I ran 8 gold-doped crystals through VASP 6.6.1 at the PBEsol level. The table gives their change in volume per atom and substitution energy.

```
crystal  crystal structure                                                              defect  change in volume (%)  substitution energy (eV)
Mg2ZnO3              P-3m1                                          Au-doped, cell of 24 atoms                   4.3                     4.716
Cr2NiO4             spinel                                          Au-doped, cell of 28 atoms                   3.3                     2.268
SiC                 P6_3mc                                          Au-doped, cell of 32 atoms                   2.4                     5.825
MgAl2Cu               Cmcm                                          Au-doped, cell of 32 atoms                   1.3                    −0.794
Pd2Si         antifluorite                                          Au-doped, cell of 24 atoms                   1.0                     1.123
PdTe             NiAs type                                          Au-doped, cell of 32 atoms                   0.9                     0.857
Al2Cu                P-3m1  Au-doped, +2% biaxial strain in the (0001) plane, cell of 27 atoms                   0.7                    −0.585
MgAl7                 R-3m                                          Au-doped, cell of 32 atoms                  −1.8                    −1.361
```

For change in volume per atom, Au-doped Mg2ZnO3 is at the top with 4.3 %. Au-doped MgAl7 is at the bottom with −1.8 %. Crystals with a higher substitution energy mostly have a larger change in volume per atom as well. It's a tendency, not a rule. It doesn't hold for every pair. Au-doped PdTe has a substitution energy of 0.857 eV and Au-doped MgAl2Cu one of −0.794 eV. Still, the change in volume per atom of Au-doped PdTe (0.9 %) is smaller than that of Au-doped MgAl2Cu (1.3 %).

The defect energies assume neutral defects. Atoms are exchanged with the pure elements.